For 8 crystals that contain carbon I calculated the density and elastic constant C13 with r2SCAN+D3(BJ), using the unnamed code, and collected the results below.

| crystal | density (g/cm³) | C13 (GPa) |
|---|---|---|
| CSO (R3m) | 1.60 | 0.8 |
| CuH12C4Br2N20 (P4nc) | 2.26 | 9.6 |
| CuH12C4N20Cl2 (P4nc) | 2.03 | 12.7 |
| CuH12C4N20F2 (P4nc) | 2.11 | 16.0 |
| TiNbAsC (P4/mmm) | 6.74 | 70.6 |
| TiNbPC (P4/mmm) | 5.83 | 72.7 |
| TaNbC2 (P4/mmm) | 11.17 | 112.0 |
| TiNbCN (P4/mmm) | 6.71 | 136.9 |

Of all the crystals here, CSO has the lowest elastic constant C13, 0.8 GPa, and TiNbCN the highest, 136.9 GPa. On the whole, elastic constant C13 goes up with density: where the density is higher, the elastic constant C13 tends to be higher too. Compare CuH12C4Br2N20 and CuH12C4N20Cl2: CuH12C4Br2N20 has a density of 2.26 g/cm³ and CuH12C4N20Cl2 one of 2.03 g/cm³, so CuH12C4Br2N20 has the higher density. Its elastic constant C13 is lower, though: 9.6 GPa for CuH12C4Br2N20, 12.7 GPa for CuH12C4N20Cl2. Look at TiNbAsC and TiNbCN: density of 6.74 g/cm³ and 6.71 g/cm³, nearly equal, elastic constant C13 of 70.6 GPa and 136.9 GPa, clearly not.